### Crystals of two elements: calculated mean nearest-neighbour distance, maximum zone-centre phonon frequency without LO shift and minimum optical phonon frequency

The table below lists the mean nearest-neighbour distance, maximum zone-centre phonon frequency without LO shift and minimum optical phonon frequency of 13 crystals of two elements, which I calculated with r2SCAN in the unnamed code.

```
crystal,structure,mean nearest-neighbour distance (Å),"max. phonon at Γ, no LO shift (cm⁻¹)",min. optical phonon at Γ (cm⁻¹)
NiB,Cmcm,1.93,796,204.45
Ga2Ni,P-3m1,2.46,244,80.65
TaCr2,P6_3/mmc,2.55,393,84.81
Zn2Si,antifluorite,2.53,243,135.65
SnO2,P6_222,1.92,923,-90.81
InP,Pa-3,2.53,329,60.59
Th2Ge,I4/mcm,3.13,169,50.13
HfS2,P2_1/c,2.54,405,73.71
HfO2,Pca2_1,2.06,741,121.95
ZnO2,Pa-3,1.69,882,131.91
ThSi,P6_3/mmc,2.94,250,62.56
Zr2Ag,I4/mmm,3.02,206,115.60
Na3Bi,P6_3/mmc,3.17,194,35.82
```

I see a tendency for the mean nearest-neighbour distance to run against the maximum zone-centre phonon frequency without LO shift: where the maximum zone-centre phonon frequency without LO shift is higher, the mean nearest-neighbour distance is mostly smaller. Not every crystal fits. Compared with Ga2Ni, TaCr2 has a higher maximum zone-centre phonon frequency without LO shift (393 cm⁻¹ versus 244 cm⁻¹) but a larger mean nearest-neighbour distance (2.55 Å versus 2.46 Å). I find the largest mean nearest-neighbour distance for Na3Bi, 3.17 Å, and the smallest mean nearest-neighbour distance for ZnO2, 1.69 Å. A negative value in this phonon table stands for an imaginary frequency. Where one appears, I take it to mean that the structure is not stable as given.